The net spin moment per atom and formation energy of 9 crystals of space group Pnma are shown below. They were computed with VASP at the PBE level.

```
crystal   net moment per atom (μB)  formation energy (eV/atom)
MnIrGe                        1.23                       −0.22
CrNiP                         0.86                       −0.52
LaVCuGe                       0.69                       −0.09
LaVRhSn4                      0.35                       −0.37
YFeB2                         0.25                       −0.48
VFeP                          0.00                       −0.83
ZrVP                          0.00                       −1.13
ScCoGe                        0.00                       −0.72
FeMoP                         0.00                       −0.61
```

The formation energy and the net spin moment per atom tend to rise together. A higher formation energy usually goes with a larger net spin moment per atom. Compare LaVRhSn4 and CrNiP. The formation energy is −0.37 eV/atom for LaVRhSn4 and −0.52 eV/atom for CrNiP. The net spin moment per atom is 0.35 μB for LaVRhSn4 and 0.86 μB for CrNiP. So LaVRhSn4 has the higher formation energy but the smaller net spin moment per atom.